The 12 crystals that contain oxygen in the table below were treated with LDA+U in SIESTA, and their calculated band gap, density and mean nearest-neighbour distance are listed. It should be borne in mind that the mean atomic mass is determined by the formula and not by the calculations.

| crystal | structure | band gap (eV) | mean atomic mass (u) | density (g/cm³) | mean nearest-neighbour distance (Å) |
|---|---|---|---|---|---|
| Si2CO2 | I-4m2 | 2.458 | 20.04 | 3.3 | 1.708 |
| TiSiO4 | I-4 | 4.240 | 23.32 | 1.9 | 1.651 |
| TiO2 | C2/m | 3.087 | 26.62 | 3.7 | 1.864 |
| Ca3TiO5 | I4/mcm | 2.757 | 27.57 | 3.7 | 2.048 |
| TiGeO4 | P-6m2 | 4.032 | 30.75 | 2.2 | 1.751 |
| ZrHfTi6O16 | Pmmm | 2.236 | 33.87 | 5.2 | 1.960 |
| Ca2TiSnO6 | Amm2 | 2.722 | 34.27 | 4.7 | 2.003 |
| ZrHfTi2O8 | Pm | 3.734 | 41.12 | 3.7 | 1.888 |
| TiWO5 | I4mm | 0.740 | 44.53 | 4.3 | 1.841 |
| HfTiSn2O8 | P-1 | 2.245 | 49.31 | 7.0 | 2.002 |
| Ba2ZrTiO6 | Fm-3m | 2.545 | 50.97 | 6.3 | 2.164 |
| HfWO5 | I4mm | 1.321 | 63.19 | 5.6 | 1.857 |

A higher density is, on the whole, accompanied by a smaller band gap. Ba2ZrTiO6 and TiWO5 depart from this pattern: with 6.3 g/cm³ against 4.3 g/cm³, Ba2ZrTiO6 has the higher density, yet its band gap of 2.545 eV is larger than the 0.740 eV found for TiWO5.

Another departure from the tendency concerns TiO2 and Si2CO2, with density values of 3.7 g/cm³ and 3.3 g/cm³ and band gap values of 3.087 eV and 2.458 eV, respectively, so that the higher density is here accompanied by the larger band gap. TiSiO4 shows the largest band gap (4.240 eV) and TiWO5 the smallest (0.740 eV).

Calculations of this kind do not show whether all of these crystals can be made, and some of them exist only on paper.